The table below lists density and Young's modulus for 10 crystals of space group Pmn2_1, calculated with PBEsol in VASP 6.6.1.

| crystal | density (g/cm³) | Young's modulus (GPa) |
|---|---|---|
| GaInS2 | 4.833 | 61.92 |
| LiBiTeSe | 6.545 | 38.11 |
| OsSnO | 11.603 | 106.77 |
| InBAsP | 5.149 | 137.89 |
| ZnAlPd4 | 10.177 | 153.09 |
| CdPbTe2 | 7.690 | 26.20 |
| Ga2AsP | 4.777 | 119.42 |
| GaBPN | 4.489 | 297.65 |
| Ga2AsBr | 4.372 | 25.12 |
| ScGaN2 | 4.689 | 152.56 |

The highest Young's modulus in the table belongs to GaBPN at 297.65 GPa, the lowest to Ga2AsBr at 25.12 GPa. Across these crystals, density and Young's modulus vary without a clear connection.

Some of these crystals exist only on paper. Calculations of this kind cannot show whether all of them can be made.